# Calculated maximum gap near the Fermi level and defect formation energy of selenium vacancies in crystals that contain selenium

Below are 12 selenium vacancies in crystals that contain selenium with their maximum gap near the Fermi level and defect formation energy. All values are calculated, with PBE+D3(BJ) in GPAW.

| crystal | crystal structure | defect | max. gap near the Fermi level (eV) | defect formation energy (eV) |
|---|---|---|---|---|
| Se | P3_221 | Se vacancy, cell of 26 atoms | 0.2 | 1.412 |
| WSe2 | P6_3/mmc | Se vacancy, +0.8% biaxial strain in the (0001) plane, cell of 23 atoms | 0.5 | 3.372 |
| W4Se3S5 | P3m1 | Se vacancy (site 2 of 3), cell of 35 atoms | 0.4 | 2.828 |
| ZrSnSe4 | P-3m1 | Se vacancy (site 1 of 4), cell of 35 atoms | 0.2 | 1.331 |
| GaSe | P-6m2 | Se vacancy (site 1 of 2), cell of 31 atoms | 0.3 | 1.794 |
| Ga8Se7S | P3m1 | Se vacancy (site 2 of 7), cell of 47 atoms | 0.4 | 2.765 |
| WSeS | P-3m1 | Se vacancy, cell of 23 atoms | 0.2 | 2.966 |
| HfSe2 | CdI2 type | Se vacancy, −0.5% biaxial strain in the (0001) plane, cell of 26 atoms | 0.6 | 3.499 |
| GaIn3Se3S | P3m1 | Se vacancy (site 1 of 3), cell of 31 atoms | 0.5 | 2.133 |
| HfSeS | Cm | Se vacancy (site 3 of 3), cell of 26 atoms | 0.9 | 3.477 |
| W3MoSe8 | P-6m2 | Se vacancy (site 1 of 4), cell of 35 atoms | 0.7 | 3.176 |
| W3MoSe4S4 | Cm | Se vacancy (site 4 of 4), cell of 23 atoms | 0.4 | 2.976 |

The defect formation energy ranges from 1.331 eV for the Se vacancy in ZrSnSe4 to 3.499 eV for the Se vacancy in HfSe2. Where the maximum gap near the Fermi level is larger, the defect formation energy tends to be higher too. I note the Se vacancy in GaIn3Se3S and the Se vacancy in WSeS as one departure from the rule. The maximum gap near the Fermi level of the Se vacancy in GaIn3Se3S (0.5 eV) is larger than that of the Se vacancy in WSeS (0.2 eV), and still its defect formation energy, 2.133 eV, is lower than 2.966 eV. Averaged over the 5 crystals that contain tungsten, the defect formation energy is 3.064 eV. For the rest it is 2.344 eV.